This table covers 17 crystals that contain sulfur and gives Poisson's ratio, effective electron mass and maximum zone-centre phonon frequency without LO shift for each. The values come from PBEsol calculations run in the unnamed plane-wave code.

```
crystal,Poisson's ratio,electron mass (mₑ),"max. phonon at Γ, no LO shift (cm⁻¹)"
AlGaP2S8 (C2),0.21,0.746,582.60
In4SeS3 (Pm),0.25,0.218,307.58
Zn3Be2SeS4 (I-4m2),0.28,0.322,589.61
NaGaSnS4 (I-4),0.30,0.360,361.92
Zn3TeSeS (Imm2),0.31,0.106,278.92
Li2Al2SeS3 (C2),0.31,0.422,430.24
Zn2SeS (P-4m2),0.31,0.130,285.27
Y2Si2S7 (C2/m),0.31,0.406,526.77
MgZn5Te5S (P3m1),0.32,0.153,313.34
Al2Cu2SeS3 (C2),0.32,0.195,430.17
AlGa2InS6 (R3),0.33,0.108,372.87
ZnCuAgGeS4 (I-4),0.34,0.089,361.59
Mg2Zn2CdS5 (I-4m2),0.34,0.200,389.44
Mg3Zn2CdSe3S3 (P31m),0.35,0.148,341.55
Na2Al2SeS3 (C2),0.35,0.264,445.29
LiCSN (R3m),0.36,1.273,2166.77
Mg2Cd4SeS5 (P3m1),0.36,0.146,369.22
```

Effective electron mass and maximum zone-centre phonon frequency without LO shift go together, as a rule. A larger effective electron mass mostly comes with a higher maximum zone-centre phonon frequency without LO shift. In4SeS3 breaks the tendency. With 0.218 mₑ, its effective electron mass is larger than the 0.108 mₑ of AlGa2InS6. Its maximum zone-centre phonon frequency without LO shift of 307.58 cm⁻¹ is lower than the 372.87 cm⁻¹ of AlGa2InS6. LiCSN has the largest effective electron mass in the table, 1.273 mₑ. ZnCuAgGeS4 has the smallest effective electron mass, 0.089 mₑ.